Calculated values of the electron affinity and surface energy are reported here for 11 films with (010) faces. All calculations were carried out in Quantum ESPRESSO 7.5 at the PBEsol level.

| crystal | crystal structure | film | electron affinity (eV) | surface energy (J/m²) |
|---|---|---|---|---|
| Al2GaInN4(010) | Cm | 6.4 Å | 4.1 | 1.8 |
| AlGaInN3(010) | Cm | 14.7 Å | 4.1 | 1.7 |
| AlGaB2N4(010) | Cm | 4.2 Å | 4.0 | 1.6 |
| AlInCu2O4(010) | C2/m | 6.1 Å | 4.3 | 0.9 |
| AlGa2As2P(010) | Imm2 | 7.9 Å | 4.2 | 0.8 |
| Ta2O5(010) | Pmmn | 13.0 Å | 4.7 | 0.8 |
| Al3Sb2As(010) | Imm2 | 12.7 Å | 4.3 | 0.6 |
| AlIn2SbAs2(010) | Imm2 | 8.6 Å | 4.0 | 0.6 |
| Zn3Hg2SeS4(010) | Imm2 | 7.9 Å | 4.4 | 0.4 |
| BaCSNCl(010) | P2_1/m | 6.9 Å | 1.6 | 0.3 |
| GeSnSb2Te3Se2(010) | Cm | 11.8 Å | 4.0 | 0.2 |

The surface energy does not follow the electron affinity in any clear way here. Among the crystals, 4 contain nitrogen. Their mean electron affinity is 3.4 eV, against 4.3 eV for the remainder. The largest electron affinity in the table is found for Ta2O5(010) (4.7 eV), the smallest for BaCSNCl(010) (1.6 eV).